Maximum atomic spin moment and maximum gap near the Fermi level for point defects in crystals that contain phosphorus

The maximum atomic spin moment and maximum gap near the Fermi level given below for 7 point defects in crystals that contain phosphorus were obtained from PBEsol calculations performed with GPAW. The structures employed here were taken from earlier relaxations performed with r2SCAN.

| crystal | crystal structure | defect | max. spin moment of an atom (μB) | max. gap near the Fermi level (eV) |
|---|---|---|---|---|
| MoPO5 | P4/n | 10% N | 0.73 | 1.366 |
| Al3GaP4 | Cm | P vacancy (site 2 of 4), cell of 31 atoms | 0.10 | 1.106 |
| CuPN2 | I-42d | Pt-doped, cell of 32 atoms | 0.49 | 1.079 |
| ZnGeP2 | I-42d | Zn vacancy, cell of 39 atoms | 0.00 | 1.038 |
| Al4As3P | P-43m | Pb-doped, cell of 32 atoms | 0.09 | 0.767 |
| Al2BP3 | P3m1 | B vacancy, cell of 23 atoms | 0.17 | 0.555 |
| GaP | zinc blende | V-doped, cell of 54 atoms | 1.65 | 0.505 |

For the crystals considered here, knowing the maximum atomic spin moment gives little indication of the maximum gap near the Fermi level. The maximum gap near the Fermi level ranges from 0.505 eV for V-doped GaP to 1.366 eV for MoPO5 with 10% N.